Calculations with PET-OMat-S+D3(BJ) in UPET 0.3.1 gave the minimum optical phonon frequency and Young's modulus of 17 crystals of space group Cm, which are collected in this table.

| crystal | min. optical phonon at Γ (cm⁻¹) | Young's modulus (GPa) |
|---|---|---|
| Ga3InSe4 | 48 | 44.2 |
| In4BSb3As2 | 33 | 65.3 |
| AlGa2SbP2 | 70 | 101.6 |
| Zr2Hf3SeS9 | 35 | 68.6 |
| ZnCd5SeS5 | 36 | 47.8 |
| Al3In3As2P4 | 51 | 90.8 |
| Cs6ZnSnTe6 | 21 | 11.2 |
| GeSnBi4Te8 | 25 | 45.5 |
| Ga3In3Te4Se2 | 34 | 32.7 |
| ZrHfSeS3 | 61 | 60.7 |
| In6Te4Se3S2 | 27 | 34.3 |
| BiSbTe3 | 41 | 43.4 |
| AlGa4As5 | 65 | 99.4 |
| In8Se5S3 | 19 | 38.1 |
| Y2VAlO7 | 117 | 107.5 |
| Al2TeSe | 41 | 39.8 |
| Al6SbAs3P2 | 68 | 98.1 |

The Young's modulus tended to follow the minimum optical phonon frequency. Crystals whose minimum optical phonon frequency was higher generally showed a higher Young's modulus. One counterexample was BiSbTe3, whose minimum optical phonon frequency of 41 cm⁻¹ was higher than that of In4BSb3As2, at 33 cm⁻¹. Its Young's modulus, 43.4 GPa, was nevertheless lower than the 65.3 GPa found for In4BSb3As2. No crystal in the table had a Young's modulus above that of Y2VAlO7, which was 107.5 GPa, or below that of Cs6ZnSnTe6, which was 11.2 GPa.